Table of films with (001) faces that contain germanium with surface energy and mean nearest-neighbour distance

This table holds surface energy and mean nearest-neighbour distance of 13 films with (001) faces that contain germanium. None of it is measured. I calculated everything with MACE-MPA-0 in MACE.

```
crystal          crystal structure    film  surface energy (J/m²)  mean nearest-neighbour distance (Å)
Ge(001)                      Pm-3m  13.5 Å                   0.41                                2.631
MgGeO3(001)                   C2/m   6.2 Å                   0.59                                1.908
CoPdGe2(001)                  P2_1   4.9 Å                   0.82                                2.455
HfGeO4(001)                 I4_1/a   5.2 Å                   0.86                                1.852
CoPdSiGe(001)                 P2_1   9.4 Å                   1.00                                2.343
Ni2SiGe(001)                P2_1/m   5.7 Å                   1.29                                2.315
TiGe2(001)                    Fddd  11.0 Å                   1.42                                2.629
HfGe2(001)                    Cmcm   5.6 Å                   1.44                                2.646
NiIrRu2Ge2(001)              P-4m2   6.2 Å                   1.46                                2.583
TiSiGe(001)                   C2/c   4.4 Å                   1.47                                2.577
Ta3Si4Ge2(001)                  C2   6.7 Å                   1.62                                2.621
W2Si3Ge(001)                  Imma  12.0 Å                   1.95                                2.573
GeSnO4(001)                P-42_1m  12.2 Å                   2.09                                1.948
```

Sorting by surface energy gives no clear order in the mean nearest-neighbour distance. The mean nearest-neighbour distance is largest for HfGe2(001), with 2.646 Å, and smallest for HfGeO4(001), with 1.852 Å.